**Density of states near the Fermi level and work function of films with (001) faces**

For 10 films with (001) faces, the table gives the density of states near the Fermi level and work function as obtained from PBEsol calculations carried out with PySCF. The crystal structures used here had been relaxed beforehand with PBE.

```
crystal        crystal structure                     film  DOS within 0.2 eV of the Fermi level (states/eV per atom)  work function (eV)
WMo(001)                    Imma                   18.0 Å                                                      0.630               4.783
W2MoSi6(001)                   –   10 Å, W at the surface                                                      0.496               5.068
NbWMoSi6(001)                  –  10 Å, Nb at the surface                                                      0.483               4.882
TaWMoSi6(001)                  –  10 Å, Ta at the surface                                                      0.447               4.999
PdSe2(001)                  Pa-3                    9.4 Å                                                      0.407               4.877
NbC(001)                       –  11 Å, Nb at the surface                                                      0.360               3.951
Ag(001)                      fcc                    6.2 Å                                                      0.359               4.437
CdAg2(001)                  Immm                    4.5 Å                                                      0.329               4.295
Sc2TiN3(001)                   –  14 Å, Ti at the surface                                                      0.314               3.204
HfN(001)               rock salt                    6.8 Å                                                      0.312               2.384
```

The density of states near the Fermi level and the work function go roughly hand in hand: a higher density of states near the Fermi level usually comes with a larger work function. WMo(001) and TaWMoSi6(001) show that the rule can fail. The density of states near the Fermi level is higher for WMo(001) (0.630 states/eV per atom) than for TaWMoSi6(001) (0.447 states/eV per atom), whereas the work function is smaller for WMo(001) (4.783 eV) than for TaWMoSi6(001) (4.999 eV). Averaged over the 4 crystals that contain molybdenum, the density of states near the Fermi level is 0.514 states/eV per atom. For the remaining crystals the mean is 0.347 states/eV per atom. Of the crystals listed, WMo(001) has the highest density of states near the Fermi level, 0.630 states/eV per atom, and HfN(001) the lowest, 0.312 states/eV per atom.